**Computed volume per atom and density for crystals of two elements**

The table below lists the volume per atom and density of 12 crystals of two elements, calculated with LDA in the unnamed code.

| crystal | structure | volume per atom (Å³) | density (g/cm³) |
|---|---|---|---|
| TiSi | Cmmm | 13.76 | 4.6 |
| GaSb3 | Fm-3m | 23.76 | 7.6 |
| TiBe2 | cubic Laves | 10.41 | 3.5 |
| RbCl | CsCl type | 27.09 | 3.7 |
| Si3N4 | Fd-3m | 8.12 | 4.1 |
| TiPd3 | Cu3Au type | 14.08 | 10.8 |
| ZrCl4 | P2/c | 25.20 | 3.1 |
| TaBi | CsCl type | 20.37 | 15.9 |
| TaN | wurtzite | 12.53 | 12.9 |
| ZnSe2 | Pa-3 | 19.60 | 6.3 |
| MoSi2 | P6_222 | 13.01 | 6.5 |
| SrCd | CsCl type | 30.00 | 5.5 |

- The density and the volume per atom show no clear relation in this table.
- Density is the mean atomic mass over the volume per atom. For a mass in u and a volume in Å³, the factor 1.6605 converts the quotient to g/cm³.
- The volume per atom ranges from 8.12 Å³ for Si3N4 to 30.00 Å³ for SrCd.

LDA tends to give slightly smaller volumes than measured, so the resulting densities are slightly too high.